For each of 11 crystals that contain arsenic, the table gives the volume per atom and minimum direct gap as calculated with r2SCAN+D3(BJ) in GPAW.

| crystal | structure | volume per atom (Å³) | minimum direct gap (eV) |
|---|---|---|---|
| GaAlAs2 | P-4m2 | 22.61 | 1.696 |
| AlBAs2 | Pmm2 | 22.14 | 0.775 |
| NaLi2As | Heusler | 15.85 | 2.509 |
| In2AsP | P-4m2 | 26.64 | 0.603 |
| Na3AsS4 | I-43m | 21.12 | 1.868 |
| Al2AsP | P-4m2 | 21.46 | 1.806 |
| SiPbAs2 | R3m | 28.91 | 0.501 |
| Ga2SbAs | P-4m2 | 25.37 | 0.386 |
| Al4SbAs3 | I-42m | 24.11 | 1.512 |
| Na3As | Fm-3m | 21.44 | 0.999 |
| AlIn2As3 | P3m1 | 26.08 | 0.786 |

A larger minimum direct gap mostly goes with a smaller volume per atom in these crystals. A deviation: GaAlAs2 has minimum direct gap 1.696 eV and volume per atom 22.61 Å³, while Na3As has minimum direct gap 0.999 eV and volume per atom 21.44 Å³. Although the minimum direct gap of GaAlAs2 is larger, its volume per atom is larger. The 3 crystals that contain sodium have a mean minimum direct gap of 1.792 eV, the remaining ones 1.008 eV. No crystal in the table exceeds NaLi2As in minimum direct gap (2.509 eV), and none falls below Ga2SbAs (0.386 eV).